# Crystals with the Heusler structure: calculated maximum zone-centre phonon frequency without LO shift, elastic constant C12, density and lattice parameter a

I ran PET-OMat-S calculations in UPET for 10 crystals with the Heusler structure, and the table gives the maximum zone-centre phonon frequency without LO shift, elastic constant C12, density and lattice parameter a that came out of them.

```
crystal	max. phonon at Γ, no LO shift (cm⁻¹)	C12 (GPa)	density (g/cm³)	a (Å)
CoAg2Sb	123	91	8.98	6.64
Eu2AlHg	162	27	7.71	7.71
Ni2RuPb	169	166	12.14	6.15
MnAlGa2	180	78	5.54	6.43
KLi2Sb	241	10	3.09	7.22
ScZr2Al	241	87	5.01	6.96
TiAl2Ag	284	87	5.31	6.40
AlCo2Ru	306	177	8.19	5.84
LiAgPd2	312	95	8.77	6.28
LiGa2Ru	385	102	7.35	6.07
```

- Crystals with a higher elastic constant C12 mostly have a smaller lattice parameter a.
- CoAg2Sb and TiAl2Ag go against this: with 91 GPa against 87 GPa, CoAg2Sb has the higher elastic constant C12, while its lattice parameter a (6.64 Å) is larger than that of TiAl2Ag (6.40 Å).
- Of all the crystals here, AlCo2Ru has the highest elastic constant C12 (177 GPa), while KLi2Sb has the lowest (10 GPa).